### Results for crystals that contain indium (band gaps)

I calculated the band gaps of 14 crystals that contain indium with HSE06, using VASP, and the values are collected in the table below. The atomic positions and cells were taken from a prior r2SCAN relaxation. The mean atomic mass is not something I calculated. It follows directly from the formula.

| crystal | band gap (eV) | mean atomic mass (u) |
|---|---|---|
| InNi (CsCl type) | 0.00 | 87 |
| In4SbAs3 (Amm2) | 0.00 | 101 |
| AlIn2Bi2P (I-4m2) | 0.00 | 118 |
| In2Pd (antifluorite) | 0.00 | 112 |
| InAgSe2 (Amm2) | 0.00 | 95 |
| In2CuAgTe2Se2 (C2) | 0.76 | 102 |
| Ga2InAsP2 (I-4m2) | 1.61 | 65 |
| Al3GaInAs5 (Pm) | 1.70 | 64 |
| AlIn2N3 (Cc) | 1.79 | 50 |
| Sc2In2BN5 (R3m) | 1.98 | 40 |
| Al2InAsP2 (Cm) | 2.20 | 51 |
| Sc2Al2InN5 (Imm2) | 2.55 | 33 |
| Al2InN3 (Cmc2_1) | 3.01 | 35 |
| Na3In2CoO6 (C2/m) | 4.18 | 38 |

Among the 4 crystals that contain nitrogen, the mean band gap is 2.33 eV, compared with 1.04 eV for the remaining ones. Where the band gap is larger, the mean atomic mass is mostly lower. Compare In2CuAgTe2Se2 with InNi. The band gap of In2CuAgTe2Se2 is 0.76 eV, that of InNi 0.00 eV, but the mean atomic mass of In2CuAgTe2Se2, 102 u, is higher than that of InNi, 87 u.